Computed maximum gap near the Fermi level and maximum shift of a host atom for a set of point defects in crystals that contain tin

For 18 point defects in crystals that contain tin, the maximum gap near the Fermi level and maximum shift of a host atom listed here were obtained from calculations with PBEsol, carried out in VASP 6.6.1.

| crystal | crystal structure | defect | max. gap near the Fermi level (eV) | max. shift of a host atom (Å) |
|---|---|---|---|---|
| Hf3SnO8 | Immm | O vacancy (site 3 of 3), cell of 23 atoms | 2.0 | 0.629 |
| SiGe3Sn2N8 | Cm | N vacancy (site 6 of 6), cell of 27 atoms | 1.1 | 0.244 |
| Si3Ge2SnN8 | Pm | N vacancy (site 5 of 8), cell of 27 atoms | 0.7 | 0.083 |
| Mg2SiSnN4 | I-4 | Sn-on-Si antisite, cell of 32 atoms | 2.0 | 0.266 |
| Zn2SnO4 | spinel | O vacancy, cell of 27 atoms | 0.6 | 0.227 |
| Cu2ZnSnS4 | I-42m | Zn-on-Cu antisite, cell of 32 atoms | 0.2 | 0.061 |
| SnSiO4 | Cmmm | O vacancy (3-fold site), cell of 23 atoms | 2.2 | 0.239 |
| HfGe2SnO8 | Cmm2 | O vacancy (site 2 of 4), cell of 23 atoms | 1.1 | 0.561 |
| SnO2 | I4_1/amd | Sn vacancy, cell of 29 atoms | 1.3 | 0.633 |
| Si5Ge6Sn | Cm | Sn-on-Si antisite (site 4 of 5), cell of 36 atoms | 0.3 | 0.173 |
| Zr3Sn3N8 | R-3m | N vacancy (next to 3 Sn and 1 Zr), cell of 27 atoms | 0.6 | 0.090 |
| Si2SnO6 | C2 | O vacancy (site 3 of 3), cell of 35 atoms | 3.2 | 0.514 |
| Si14GeSn | P-42m | Ge-on-Si antisite (site 4 of 5), cell of 32 atoms | 0.2 | 0.038 |
| Sr2SnS4 | Ama2 | Sr vacancy (7-fold site), cell of 27 atoms | 1.6 | 1.515 |
| Hf2GeSnO8 | Cmmm | H interstitial, cell of 25 atoms | 2.2 | 0.276 |
| Si4SnC5 | P3m1 | C-on-Si antisite (site 2 of 4), cell of 40 atoms | 0.2 | 0.228 |
| PtSnS4 | Imma | S-on-Pt antisite, cell of 24 atoms | 0.7 | 0.084 |
| SiSn3S8 | – | Si-on-Sn antisite (site 1 of 2), sheet, cell of 24 atoms | 1.2 | 0.217 |

The mean maximum gap near the Fermi level is 1.8 eV for the 7 crystals that contain oxygen, as against 0.8 eV for the rest of the table. A tendency is apparent: the maximum shift of a host atom is mostly larger in those crystals where the maximum gap near the Fermi level is larger.

Compare the N vacancy in Si3Ge2SnN8 and the C-on-Si antisite in Si4SnC5: the maximum gap near the Fermi level is larger for the N vacancy in Si3Ge2SnN8 (0.7 eV against 0.2 eV), whereas the maximum shift of a host atom of the N vacancy in Si3Ge2SnN8 is smaller (0.083 Å against 0.228 Å). This does not follow the tendency. Another departure concerns the O vacancy in SnSiO4 and the O vacancy in HfGe2SnO8. Although the O vacancy in SnSiO4 possesses the larger maximum gap near the Fermi level of the two, 2.2 eV as opposed to 1.1 eV, its maximum shift of a host atom of 0.239 Å is smaller than that of the O vacancy in HfGe2SnO8, which is 0.561 Å.